Crystals that contain arsenic: band gaps

For 11 crystals that contain arsenic we calculated the band gaps with HSE06+D3(BJ), using VASP, and the results are collected in the following table. The crystal structures had been relaxed with PBE before these calculations. Note for the mean atomic mass: it comes from the formula alone, not from the calculations.

| crystal | structure | mean atomic mass (u) | band gap (eV) |
|---|---|---|---|
| Al3Ga3BiAs5 | P3m1 | 73 | 0.000 |
| Al3Ga3SbAs5 | P3m1 | 66 | 0.498 |
| Al2GaIn9As12 | Cm | 86 | 0.466 |
| Al2SbAs | R3m | 63 | 1.059 |
| In3Sb2As | P3m1 | 110 | 0.000 |
| Al2AsP | P-4m2 | 40 | 1.945 |
| Ga6As3P2N | P31m | 60 | 0.432 |
| In3AsP2 | P3m1 | 80 | 0.741 |
| Ga4AsP3 | P3m1 | 56 | 1.718 |
| Mg2CdAsCl3 | P4/mmm | 49 | 0.890 |
| Al4As3P | Cm | 45 | 2.143 |

The band gap and the mean atomic mass mostly move in opposite directions here. In3AsP2 and Ga6As3P2N go against this. Although In3AsP2 has the larger band gap of the two, 0.741 eV against 0.432 eV, its mean atomic mass is higher, 80 u against 60 u.